We calculated the formation energies of 11 crystals that contain tantalum. The method was PBEsol. The calculations ran in Quantum ESPRESSO. The mean atomic mass comes from the formula alone. No calculation was needed for it. Keep in mind that some of these crystals exist only on paper. The calculations do not show which of them can be made.

| crystal | structure | mean atomic mass (u) | formation energy (eV/atom) |
|---|---|---|---|
| Ta3NbS10 | Pmm2 | 68.3 | -0.67 |
| TaMoC2 | R-3m | 75.2 | -0.30 |
| TiTaAlRh | P4mm | 89.7 | -0.46 |
| TaNbO5 | P2_1/m | 50.6 | -2.81 |
| Ta2MoSi6 | C222 | 69.6 | -0.57 |
| ZrTi2Ta2N5 | R3m | 61.9 | -1.60 |
| BaTa2Bi2O9 | I4/mmm | 75.8 | -2.42 |
| TiTa2Ru3 | P4/mmm | 118.8 | -0.45 |
| Ta2AlGa | Pmmm | 114.7 | -0.18 |
| Ba2TaSnO6 | R-3m | 67.0 | -2.64 |
| TaNbMo | I4mm | 123.3 | -0.13 |

TaNbMo has the highest formation energy, with -0.13 eV/atom. TaNbO5 has the lowest, with -2.81 eV/atom. As a rule, a higher mean atomic mass goes with a higher formation energy in this table.

Not every pair follows the trend. For TiTaAlRh, the mean atomic mass is 89.7 u and the formation energy is -0.46 eV/atom. For TaMoC2, they are 75.2 u and -0.30 eV/atom. So TiTaAlRh has the higher mean atomic mass but the lower formation energy. BaTa2Bi2O9 and Ta3NbS10 also depart from the tendency: BaTa2Bi2O9 has the higher mean atomic mass (75.8 u against 68.3 u), yet its formation energy is lower (-2.42 eV/atom against -0.67 eV/atom). 3 crystals in the table contain oxygen. Their mean formation energy is -2.62 eV/atom. The mean for the others is -0.55 eV/atom. Ta3NbS10 (68.3 u) and Ba2TaSnO6 (67.0 u) are close in mean atomic mass. In formation energy they are far apart, at -0.67 eV/atom and -2.64 eV/atom.